The table holds the mean nearest-neighbour distance and maximum zone-centre phonon frequency without LO shift of 9 crystals that contain gallium. All values are my own calculations with LDA, run in ABINIT 10.8.3.

| crystal | structure | mean nearest-neighbour distance (Å) | max. phonon at Γ, no LO shift (cm⁻¹) |
|---|---|---|---|
| HfGaAu2 | Heusler | 2.803 | 122.1 |
| GaInSb2 | P-4m2 | 2.677 | 203.9 |
| GaSb | zinc blende | 2.618 | 225.5 |
| GaInAs2 | P-4m2 | 2.486 | 242.1 |
| GaInP2 | P-4m2 | 2.394 | 342.9 |
| LiGa2Pt | Heusler | 2.609 | 349.5 |
| GaP | zinc blende | 2.333 | 365.1 |
| Al2GaAsP2 | I-4m2 | 2.363 | 444.1 |
| GaInN2 | P-4m2 | 1.994 | 628.6 |

The maximum zone-centre phonon frequency without LO shift ranges from 122.1 cm⁻¹ for HfGaAu2 to 628.6 cm⁻¹ for GaInN2. Crystals with a larger mean nearest-neighbour distance mostly have a lower maximum zone-centre phonon frequency without LO shift, though not without exceptions. Compare LiGa2Pt with GaInAs2: the first has the larger mean nearest-neighbour distance (2.609 Å against 2.486 Å) and still the higher maximum zone-centre phonon frequency without LO shift (349.5 cm⁻¹ against 242.1 cm⁻¹).